**Comparing effective hole mass, formation energy and minimum direct gap in crystals that contain barium**

Here we look at 12 crystals that contain barium. For each one, the table gives the effective hole mass, formation energy and minimum direct gap, calculated with r2SCAN using VASP 6.6.1.

| crystal | structure | hole mass (mₑ) | formation energy (eV/atom) | minimum direct gap (eV) |
|---|---|---|---|---|
| BaPdTe | I4_1md | 0.3 | −1.353 | 0.5 |
| BaTiTe3 | P3m1 | 0.8 | −1.008 | 0.5 |
| Ba3P4 | Fdd2 | 0.9 | −1.167 | 0.7 |
| BaSrHgP2 | Cmc2_1 | 0.3 | −1.016 | 0.7 |
| BaMoSe4 | I4_1/a | 1.0 | −1.001 | 0.9 |
| Ba2NCl | R-3m | 1.8 | −1.614 | 1.3 |
| BaTiPb2O6 | P4mm | 1.7 | −2.238 | 1.3 |
| BaSrTi2O6 | Fm-3m | 1.2 | −3.466 | 2.2 |
| BaSr2Ti3O9 | P-3m1 | 1.2 | −3.477 | 2.5 |
| Cs2BaV4O12 | P4/mmm | 2.9 | −2.724 | 3.1 |
| Ba3GaPO7 | P6_3mc | 1.5 | −2.841 | 3.7 |
| BaZrAl2O6 | P2_1/c | 1.5 | −3.355 | 4.7 |

The crystal with the highest formation energy is BaMoSe4 (−1.001 eV/atom), and the one with the lowest formation energy is BaSr2Ti3O9 (−3.477 eV/atom). Comparing any two crystals in the table, the one with the higher formation energy will usually have the smaller minimum direct gap. This is a general pattern rather than a rule without exceptions. We can see an exception when we compare BaMoSe4 with BaPdTe. BaMoSe4 has the higher formation energy (−1.001 eV/atom against −1.353 eV/atom), and yet its minimum direct gap of 0.9 eV is larger than the 0.5 eV of BaPdTe. On average, the formation energy is −3.017 eV/atom for the 6 crystals that contain oxygen and −1.193 eV/atom for all the others.